### Computed maximum shift of a host atom and defect formation energy of carbon interstitials in crystals that contain nitrogen

The table gives maximum shift of a host atom and defect formation energy of 15 carbon interstitials in crystals that contain nitrogen. These are calculated values, obtained with PET-OMat-S in UPET 0.3.1.

| crystal | crystal structure | defect | max. shift of a host atom (Å) | defect formation energy (eV) |
|---|---|---|---|---|
| Hf4CN3 | I4/mmm | C interstitial, cell of 33 atoms | 1.403 | 4.451 |
| HfN | rock salt | C interstitial, cell of 33 atoms | 1.398 | 4.202 |
| TaMoN2 | P-3m1 | C interstitial, cell of 37 atoms | 0.935 | 4.228 |
| MoN | P6_3/mmc | C interstitial, cell of 33 atoms | 0.854 | 3.041 |
| TaMo3N4 | P-3m1 | C interstitial, cell of 33 atoms | 0.799 | 3.718 |
| Ca4In2N | I4_1/amd | C interstitial, cell of 29 atoms | 0.789 | 1.773 |
| PaN | rock salt | C interstitial, cell of 33 atoms | 0.652 | 2.682 |
| TaWMoN3 | R3 | C interstitial, cell of 25 atoms | 0.649 | 3.824 |
| W2MoN3 | P-6m2 | C interstitial, cell of 25 atoms | 0.546 | 3.003 |
| Nb6C5N | P-31m | C interstitial, cell of 37 atoms | 0.350 | 3.845 |
| Zr2CN | P4/mmm | C interstitial, cell of 33 atoms | 0.299 | 4.425 |
| Nb5C2N3 | Cm | C interstitial, cell of 31 atoms | 0.211 | 2.946 |
| Zr3CN | R-3 | C interstitial, cell of 31 atoms | 0.141 | −1.332 |
| Ti3WCN | Imm2 | C interstitial, cell of 31 atoms | 0.096 | −1.661 |
| Ta4Co2N | Fd-3m | C interstitial, cell of 29 atoms | 0.071 | 0.148 |

Sorting by maximum shift of a host atom roughly sorts by defect formation energy too. A larger maximum shift of a host atom mostly means a higher defect formation energy. An exception: the C interstitial in MoN has a larger maximum shift of a host atom than the C interstitial in Zr2CN (0.854 Å, 0.299 Å), but a lower defect formation energy (3.041 eV, 4.425 eV). The defect formation energy ranges from −1.661 eV for the C interstitial in Ti3WCN to 4.451 eV for the C interstitial in Hf4CN3.

All defects are neutral. Energies refer to exchange of atoms with the pure elements.